The band gap, electron affinity and ionisation energy of films that contain selenium

We have now completed PW91 calculations in PySCF 2.15.1 for 8 films that contain selenium, and the table below gives the resulting band gap, electron affinity and ionisation energy for each of them. Before these calculations, the crystal structures had been relaxed with PBEsol.

| crystal | crystal structure | film | band gap (eV) | electron affinity (eV) | ionisation energy (eV) |
|---|---|---|---|---|---|
| Cd2TeSe(110) | – | 9 Å, Te at the surface | 1.4 | 3.82 | 5.2 |
| CdPbSe2(11-20) | R-3m | 8.3 Å | 1.0 | 3.85 | 4.9 |
| Sn3Te2Se(10-10) | P-3m1 | 15.1 Å | 0.2 | 4.07 | 4.2 |
| GeSnTeSe(010) | R3m | 8.4 Å | 0.6 | 4.13 | 4.7 |
| CdSe(110) | – | 9 Å, Se at the surface | 1.5 | 4.20 | 5.7 |
| Hg2SeS(11-20) | P3m1 | 6.4 Å | 1.3 | 4.25 | 5.6 |
| Cd2SeS(110) | – | 9 Å, S at the surface | 1.5 | 4.36 | 5.8 |
| SnSe2(110) | I-42d | 8.2 Å | 1.1 | 4.73 | 5.9 |

Of all the entries, SnSe2(110) shows the largest electron affinity, namely 4.73 eV, and Cd2TeSe(110) the smallest, namely 3.82 eV. The table suggests that a higher ionisation energy goes, more often than not, with a larger electron affinity. The comparison between Cd2TeSe(110) and Sn3Te2Se(10-10) runs the other way. Although the ionisation energy of Cd2TeSe(110) is higher, at 5.2 eV against 4.2 eV, its electron affinity is smaller, at 3.82 eV against 4.07 eV. The 3 crystals that contain tellurium have a mean electron affinity of 4.01 eV, against 4.28 eV for the remaining ones.